The data set contains 6 crystals that contain nitrogen. For each, the electronic permittivity and formation energy were calculated with PBE, using the unnamed plane-wave code.

```
crystal	electronic relative permittivity	formation energy (eV/atom)
Ti3Sn3N8 (P-6)	6.978	-0.4572
Mg2SiSnN4 (I-4)	5.295	-0.6934
HfSi5N8 (I-4)	5.284	-0.9345
AlGa5N6 (P31m)	5.700	-0.5968
ScBN2 (P3m1)	7.157	-0.6952
Sc3GaB2N6 (Cm)	7.083	-0.9624
```

No systematic connection between the electronic permittivity and the formation energy is apparent in these data. Of the crystals listed, ScBN2 has the highest electronic permittivity (7.157) and HfSi5N8 the lowest (5.284).